**A table of minimum direct gap and formation energy for crystals that contain germanium**

The following table collects minimum direct gap and formation energy for 12 crystals that contain germanium. These are calculated values, obtained with PBEsol using CP2K. The column with the mean atomic mass is not calculated. Its values follow from the formula of each crystal.

```
crystal    structure  minimum direct gap (eV)  formation energy (eV/atom)  mean atomic mass (u)
Y2Ge2Te5       P-3m1                    0.870                      -0.772                 106.8
Ge5Te3Se2       R-3m                    0.193                      -0.187                  90.4
GeSnN2          Ima2                    1.456                       0.023                  54.8
HfGeO4        P2_1/c                    2.337                      -2.599                  52.5
ZrGe2SnO6         Pm                    2.776                      -1.825                  45.1
Si5Ge3           R3m                    0.856                       0.018                  44.8
ZrGeO4        I4_1/a                    3.841                      -2.601                  38.0
ZrGeO4          C2/m                    3.458                      -2.463                  38.0
SiGe5N8          I-4                    2.156                      -0.248                  35.9
Si2GeSnO8       Cmmm                    2.317                      -2.056                  31.3
Si3Ge3N8        R-3m                    2.690                      -0.665                  29.6
Mg2TiGeO6         R3                    3.243                      -2.559                  26.5
```

Crystals with a higher formation energy tend to have a smaller minimum direct gap. GeSnN2 and Ge5Te3Se2 are one example that goes against this tendency. GeSnN2 has the higher formation energy (0.023 eV/atom against -0.187 eV/atom), but its minimum direct gap is larger: 1.456 eV against 0.193 eV. Likewise, ZrGe2SnO6 has a higher formation energy than HfGeO4 (-1.825 eV/atom and -2.599 eV/atom), and still its minimum direct gap is larger, at 2.776 eV for ZrGe2SnO6 and 2.337 eV for HfGeO4.